Each row holds one of 8 crystals with the Heusler structure, with its density of states near the Fermi level and minimum optical phonon frequency as calculated by PBEsol in GPAW.

```
crystal,DOS within 0.2 eV of the Fermi level (states/eV per atom),min. optical phonon at Γ (cm⁻¹)
Co2CuSn,0.8,193
Al2PtIr,0.6,105
Sc2ZnGa,0.7,150
ScPt2Sn,0.5,40
Sc2ZnIr,0.6,94
Ni2OsSi,1.1,167
NbMn2Al,0.8,241
LiCrRu2,0.8,114
```

The density of states near the Fermi level and the minimum optical phonon frequency tend to rise together: a higher density of states near the Fermi level usually comes with a higher minimum optical phonon frequency. Compare Ni2OsSi with NbMn2Al: Ni2OsSi has a higher density of states near the Fermi level (1.1 states/eV per atom against 0.8 states/eV per atom), and still its minimum optical phonon frequency is lower (167 cm⁻¹ against 241 cm⁻¹). The table's highest minimum optical phonon frequency belongs to NbMn2Al (241 cm⁻¹), its lowest to ScPt2Sn (40 cm⁻¹). For the 3 crystals that contain scandium, the minimum optical phonon frequency averages 95 cm⁻¹, compared with 164 cm⁻¹ for the rest.